Calculations with PBE in Quantum ESPRESSO gave the distance to the site's neighbours and maximum gap near the Fermi level shown here. The table contains 12 arsenic-doped crystals.

| crystal | crystal structure | defect | mean distance to neighbours (Å) | max. gap near the Fermi level (eV) |
|---|---|---|---|---|
| SrTe | rock salt | As-doped, cell of 32 atoms | 3.230 | 1.6 |
| La2O3 | P-3m1 | As-doped, cell of 30 atoms | 3.091 | 2.5 |
| Pb6Te5Se | C2/m | As-doped, cell of 24 atoms | 3.051 | 0.5 |
| Cd2TeS | P-4m2 | As-doped, cell of 32 atoms | 2.638 | 0.3 |
| CdS | wurtzite | As-doped, cell of 36 atoms | 2.632 | 0.7 |
| Cd2SeS | P-4m2 | As-doped, cell of 32 atoms | 2.616 | 0.5 |
| Ti2Pt2SiGe | P-4m2 | As-doped, cell of 24 atoms | 2.610 | 0.9 |
| Zn2SeS | P-4m2 | As-doped, cell of 32 atoms | 2.420 | 1.2 |
| AlGa5N6 | P3m1 | As-doped, cell of 36 atoms | 2.304 | 1.2 |
| GaN | wurtzite | As-doped, cell of 36 atoms | 2.288 | 1.0 |
| Si4GeC5 | Cm | As-doped, cell of 30 atoms | 2.253 | 1.2 |
| C | – | As-doped, sheet, cell of 32 atoms | 1.907 | 0.4 |

The largest value of the distance to the site's neighbours is 3.230 Å, for As-doped SrTe. The smallest is 1.907 Å, for As-doped C. The distance to the site's neighbours varies without a clear pattern when the crystals are compared by maximum gap near the Fermi level.